## Crystals with the zinc-blende structure: band gaps

The band gaps in the following table were computed in Elk 10.4.9 with PBEsol+U, for 6 crystals with the zinc-blende structure. The relaxation of the structures was done separately, with PBEsol, before these calculations. I added the mean atomic mass for comparison. It comes from the formula, not from the calculations.

```
crystal  mean atomic mass (u)  band gap (eV)
HgS                     116.3           0.00
CdS                      72.2           1.00
ZnTe                     96.5           1.46
ZnSe                     72.2           1.50
BeS                      20.5           2.91
MgS                      28.2           3.33
```

The smallest band gap belongs to HgS, at 0.00 eV. The largest belongs to MgS, at 3.33 eV. On the whole, the band gap tends to be smaller where the mean atomic mass is higher. This does not hold for ZnTe and CdS. Although ZnTe has a higher mean atomic mass, 96.5 u against 72.2 u, its band gap of 1.46 eV is larger than the 1.00 eV of CdS.